**Computed volume per atom and density for a set of crystals of space group Fmmm**

Listed here are 6 crystals of space group Fmmm together with their volume per atom and density, as calculated in CP2K at the PBE+D3 level. The mean atomic mass column is derived from the formula, not from the calculations.

```
crystal        volume per atom (Å³)  density (g/cm³)  mean atomic mass (u)
Ca2ZnGe                       22.97              3.9                    55
Ca2CdGe                       24.80              4.4                    66
Ca2InGe                       25.25              4.4                    67
Cs2Pb2IBr2Cl3                 41.08              4.3                   107
I                             42.11              5.0                   127
Cs2Pb2I3Br2Cl                 45.66              4.6                   126
```

The volume per atom is largest for Cs2Pb2I3Br2Cl, at 45.66 Å³, and smallest for Ca2ZnGe, at 22.97 Å³. On the whole, the volume per atom tends to be larger where the mean atomic mass is higher. Compare I and Cs2Pb2I3Br2Cl: the mean atomic mass is higher for I (127 u as opposed to 126 u), yet the volume per atom of I is smaller, at 42.11 Å³ against 45.66 Å³. Averaged over the 3 crystals that contain calcium, the volume per atom is 24.34 Å³, compared with 42.95 Å³ for the others.